Table of defect formation energy and maximum shift of a host atom for tantalum vacancies

Calculations with r2SCAN in VASP were carried out for 10 tantalum vacancies, and the resulting defect formation energy and maximum shift of a host atom are collected below.

```json
[
  {"crystal": "TaNbC2", "crystal structure": "P-6", "defect": "Ta vacancy (site 2 of 3), cell of 35 atoms", "defect formation energy (eV)": 6.60, "max. shift of a host atom (Å)": 1.04},
  {"crystal": "Na3TaS4", "crystal structure": "P-43m", "defect": "Ta vacancy, cell of 31 atoms", "defect formation energy (eV)": 10.13, "max. shift of a host atom (Å)": 0.47},
  {"crystal": "ZrHfTa2O8", "crystal structure": "Pm", "defect": "Ta vacancy (site 1 of 2), cell of 23 atoms", "defect formation energy (eV)": 2.29, "max. shift of a host atom (Å)": 0.25},
  {"crystal": "NaTaN2", "crystal structure": "R-3m", "defect": "Ta vacancy, cell of 27 atoms", "defect formation energy (eV)": 11.82, "max. shift of a host atom (Å)": 0.20},
  {"crystal": "Ta", "crystal structure": "bcc", "defect": "Ta vacancy, cell of 31 atoms", "defect formation energy (eV)": 3.00, "max. shift of a host atom (Å)": 0.17},
  {"crystal": "TaSnS2", "crystal structure": "P6_3/mmc", "defect": "Ta vacancy, cell of 31 atoms", "defect formation energy (eV)": 4.53, "max. shift of a host atom (Å)": 0.12},
  {"crystal": "TaNbW2", "crystal structure": "Pmmm", "defect": "Ta vacancy, cell of 31 atoms", "defect formation energy (eV)": 3.72, "max. shift of a host atom (Å)": 0.11},
  {"crystal": "TaAs2", "crystal structure": "C2/m", "defect": "Ta vacancy, cell of 35 atoms", "defect formation energy (eV)": 2.67, "max. shift of a host atom (Å)": 0.11},
  {"crystal": "TiTaNb2C4", "crystal structure": "P2/m", "defect": "Ta vacancy, cell of 31 atoms", "defect formation energy (eV)": 5.32, "max. shift of a host atom (Å)": 0.09},
  {"crystal": "HfTa2C3", "crystal structure": "P-3m1", "defect": "Ta vacancy, cell of 23 atoms", "defect formation energy (eV)": 5.35, "max. shift of a host atom (Å)": 0.08}
]
```

The largest maximum shift of a host atom in the table is found for the Ta vacancy in TaNbC2 (1.04 Å), the smallest for the Ta vacancy in HfTa2C3 (0.08 Å). No clear relation between the defect formation energy and the maximum shift of a host atom is found in this table. Only neutral defects are considered. Atoms are taken to be exchanged with the pure elements.